Zirconium-doped crystals that contain oxygen and their gap between filled and empty levels and change in volume per atom

Below, the table shows the gap between filled and empty levels and change in volume per atom of 9 zirconium-doped crystals that contain oxygen, as we calculate them with PBEsol in Quantum ESPRESSO 7.5.

```
crystal    crystal structure                      defect  gap between filled and empty levels (eV)  change in volume (%)
SnO2                P4_2/mnm  Zr-doped, cell of 24 atoms                                     1.413                  0.72
Sc2AlGaO6                 R3  Zr-doped, cell of 40 atoms                                     0.000                  1.00
Li2TaNbO6                 R3  Zr-doped, cell of 40 atoms                                     0.000                  1.21
LiNbO3                   R3c  Zr-doped, cell of 40 atoms                                     0.000                  1.22
Sr2HfTiO6               I4/m  Zr-doped, cell of 40 atoms                                     2.900                  2.00
Na2TiMoO6                 R3  Zr-doped, cell of 40 atoms                                     1.944                  2.04
BaTiB2O6                 R-3  Zr-doped, cell of 40 atoms                                     2.703                  2.22
SrTiO3      cubic perovskite  Zr-doped, cell of 40 atoms                                     1.898                  2.45
HfTiO4                P2_1/m  Zr-doped, cell of 24 atoms                                     3.484                  3.49
```

Zr-doped HfTiO4 has the largest change in volume per atom in the table (3.49 %), and Zr-doped SnO2 has the smallest change in volume per atom (0.72 %). Most crystals follow one pattern here: the larger the gap between filled and empty levels, the larger the change in volume per atom.

The trend breaks for Zr-doped Sr2HfTiO6 and Zr-doped SrTiO3. Although the gap between filled and empty levels of Zr-doped Sr2HfTiO6 is larger (2.900 eV, compared with 1.898 eV for Zr-doped SrTiO3), the change in volume per atom of Zr-doped Sr2HfTiO6 is smaller (2.00 %, compared with 2.45 %). If we split the table, the 5 crystals that contain titanium reach a mean change in volume per atom of 2.44 %, and the rest reach 1.04 %.